### Table of effective electron mass and minimum direct gap for crystals of space group R3m

This table holds effective electron mass and minimum direct gap for 11 crystals of space group R3m. The values come from GLLB-SC calculations in GPAW. Crystal structures come from a prior relaxation with rev-vdW-DF2. Mean atomic masses are taken from the formula and were not calculated.

| crystal | electron mass (mₑ) | minimum direct gap (eV) | mean atomic mass (u) |
|---|---|---|---|
| MgPbS2 | 0.61 | 3.12 | 73.91 |
| SrPbAsI | 0.37 | 2.46 | 124.16 |
| SrPbSbI | 0.34 | 2.20 | 135.87 |
| MoS2 | 0.67 | 2.10 | 53.36 |
| SiSnP2 | 0.35 | 1.87 | 52.19 |
| SiPbP2 | 0.36 | 1.60 | 74.31 |
| SrSnS3 | 0.27 | 1.05 | 60.50 |
| Ge2TeS | 0.32 | 1.01 | 76.23 |
| Ga2BiBr | 0.09 | 0.98 | 107.08 |
| ZnSnTe2 | 0.33 | 0.90 | 109.82 |
| GeBiSbTe4 | 0.14 | 0.72 | 130.54 |

The largest effective electron mass belongs to MoS2, the smallest to Ga2BiBr. Effective electron mass and minimum direct gap mostly rise together here. One exception: MoS2 has a larger effective electron mass than SrPbAsI (0.67 mₑ against 0.37 mₑ), while its minimum direct gap is smaller (2.10 eV against 2.46 eV). Mean effective electron mass: 0.47 mₑ for the 4 crystals that contain sulfur, 0.28 mₑ for the rest.